**Calculated volume per atom, elastic constant C44 and elastic constant C33 for crystals that contain aluminium**

The values of volume per atom, elastic constant C44 and elastic constant C33 shown here for 15 crystals that contain aluminium were obtained from calculations with MACE-MPA-0, run in MACE 0.3.16.

```
crystal	volume per atom (Å³)	C44 (GPa)	C33 (GPa)
AlB3P2N2 (R3m)	9.869	82.8	345.79
Al3In2N5 (R-3m)	10.273	121.3	485.20
Al5Ga2BN8 (P3m1)	10.371	31.4	377.54
ZnAlNi6C2 (P4/mmm)	10.632	47.2	317.05
Sc4AlN5 (I4/m)	10.898	169.3	380.07
HfAl2SnO6 (R3)	11.103	48.7	240.26
Al2CoNi2 (I4/mmm)	11.590	117.5	212.81
Al5Ni4Cu (P-6m2)	12.622	78.5	296.33
AlNiCuPt (P4mm)	13.056	91.0	222.63
Nb6AlSiC4 (P-6m2)	13.364	131.2	306.18
MnAlCdCu (P4mm)	14.972	68.3	130.25
Al4CoNi (P4/nmm)	15.048	48.8	169.61
Al3GaSe6 (R3)	21.236	19.4	114.98
Eu2ZnAl3 (R-3m)	21.688	45.4	110.53
Zn2AlAgTe4 (I-42m)	30.723	24.1	54.43
```

Crystals with a larger volume per atom tend to have a lower elastic constant C33, though not in every case. The comparison of Nb6AlSiC4 with Al2CoNi2 runs against the tendency: the volume per atom of Nb6AlSiC4 is larger (13.364 Å³ against 11.590 Å³), whereas its elastic constant C33 is higher (306.18 GPa against 212.81 GPa). The same kind of deviation appears for Sc4AlN5 and AlB3P2N2. With 10.898 Å³, Sc4AlN5 has the larger volume per atom of the two (against 9.869 Å³ for AlB3P2N2), and yet its elastic constant C33 of 380.07 GPa is higher than the value of 345.79 GPa for AlB3P2N2. Of all the entries, Zn2AlAgTe4 reaches the largest volume per atom and AlB3P2N2 the smallest, with 30.723 Å³ and 9.869 Å³ respectively. Separating the table into crystals that contain zinc and those that do not gives mean volumes per atom of 21.014 Å³ for the 3 in the first group and 12.867 Å³ for the rest.